The table below gives calculated density and volume per atom for 9 crystals of space group I4/mmm, obtained with PBE as implemented in VASP. The mean atomic mass is not a calculated result. It follows directly from the chemical formula.

| crystal | density (g/cm³) | volume per atom (Å³) | mean atomic mass (u) |
|---|---|---|---|
| Ge5S | 5.1 | 21.58 | 65.87 |
| WSi2 | 9.7 | 13.68 | 80.00 |
| Mg5O | 2.1 | 18.10 | 22.92 |
| Ca5GeN2 | 2.8 | 22.44 | 37.63 |
| Sr2TlO2 | 4.6 | 29.65 | 82.32 |
| RbGe4N2 | 4.4 | 21.80 | 57.71 |
| CaC3 | 2.9 | 11.05 | 19.03 |
| NaB12 | 2.2 | 9.07 | 11.75 |
| Y2Mo2C | 5.3 | 24.14 | 76.34 |

Sorting the table by mean atomic mass shows that the volume per atom is mostly larger where the mean atomic mass is higher, though not in every case. One counter-example is WSi2, whose mean atomic mass of 80.00 u is higher than the 37.63 u of Ca5GeN2. Even so, its volume per atom is smaller, at 13.68 Å³ compared with 22.44 Å³. Of the crystals listed, NaB12 has the smallest volume per atom (9.07 Å³) and Sr2TlO2 the largest (29.65 Å³).